The table lists the density, volume per atom and density of states near the Fermi level of 12 crystals that contain oxygen, all calculated with LDA in VASP 6.6.1.

```
crystal             density (g/cm³)  volume per atom (Å³)  DOS within 0.2 eV of the Fermi level (states/eV per atom)
WMoO5 (I4mm)                    4.9                17.348                                                       0.39
MgCu3O4 (P3m1)                  5.3                10.921                                                       0.90
SrCaNb2O6 (P4/mmm)              5.4                12.514                                                       0.24
BaNaNb2O6 (P4/mmm)              5.7                12.956                                                       0.17
La2ScTiO6 (P4/mmm)              6.4                12.202                                                       0.38
SrNb2SnO6 (P4/mmm)              6.4                12.736                                                       0.30
MoO2 (P4_2/mnm)                 6.7                10.619                                                       0.30
HfVO4 (I-4m2)                   6.8                11.901                                                       0.55
SrTaNb2O6 (Amm2)                7.4                12.294                                                       0.33
Ba2HfNbO6 (P4/mmm)              7.8                13.673                                                       0.25
LuFeAsO (P4/nmm)                9.7                13.798                                                       0.47
Au2SnPbO4 (P-3m1)              10.0                16.243                                                       0.34
```

Between volume per atom and density of states near the Fermi level the table reveals no consistent trend. The density of states near the Fermi level ranges from 0.17 states/eV per atom for BaNaNb2O6 to 0.90 states/eV per atom for MgCu3O4.